Listed here are 14 point defects in crystals that contain germanium together with their defect formation energy and maximum gap near the Fermi level, each obtained from a rev-vdW-DF2 calculation in Quantum ESPRESSO.

```
crystal	crystal structure	defect	defect formation energy (eV)	max. gap near the Fermi level (eV)
GeSnO2	P4/nmm	Sn vacancy, cell of 31 atoms	3.2	1.214
Ge3SnS4	Pm	S vacancy (site 1 of 4), cell of 31 atoms	2.1	0.796
ScGe2SbTe5	P3m1	Sc-on-Sb antisite, cell of 36 atoms	-2.6	0.658
Zn3GeO4	R3m	Zn vacancy (3-fold site), cell of 31 atoms	0.7	0.633
Ge4TeSe2S	Pm	Te-on-S antisite, cell of 32 atoms	0.7	0.480
Ge2TeS	R3m	S vacancy, cell of 27 atoms	2.5	0.433
GeSnTeS	R3m	Ge-on-Sn antisite, cell of 28 atoms	0.5	0.431
GeSb2Te2Se2	R3m	Sb vacancy (next to 6 Se), cell of 27 atoms	1.1	0.365
Sc2Ge2Te5	P-3m1	Te vacancy (next to 3 Ge and 3 Sc), cell of 35 atoms	2.5	0.345
GeSb2Se4	R3m	Ge vacancy, cell of 27 atoms	1.5	0.276
GeSb2S4	R3m	H interstitial, cell of 29 atoms	0.5	0.244
GeBiSb3Te7	P3m1	Ge-on-Te antisite (site 6 of 7), cell of 36 atoms	1.6	0.235
GeBi2Sb2Te7	P-3m1	Sb-on-Bi antisite, cell of 36 atoms	0.2	0.225
GeBiSbSe4	R3m	Sb vacancy, cell of 27 atoms	1.5	0.207
```

Within this table there is no discernible connection between the maximum gap near the Fermi level and the defect formation energy. Of the crystals in the table, the Sn vacancy in GeSnO2 has the largest maximum gap near the Fermi level, at 1.214 eV, and the Sb vacancy in GeBiSbSe4 has the smallest, at 0.207 eV. Separating out the 3 crystals that contain tin gives a mean maximum gap near the Fermi level of 0.814 eV for that group and 0.373 eV for the remainder.

The energies listed are for neutral defects, with atoms exchanged against the pure elements.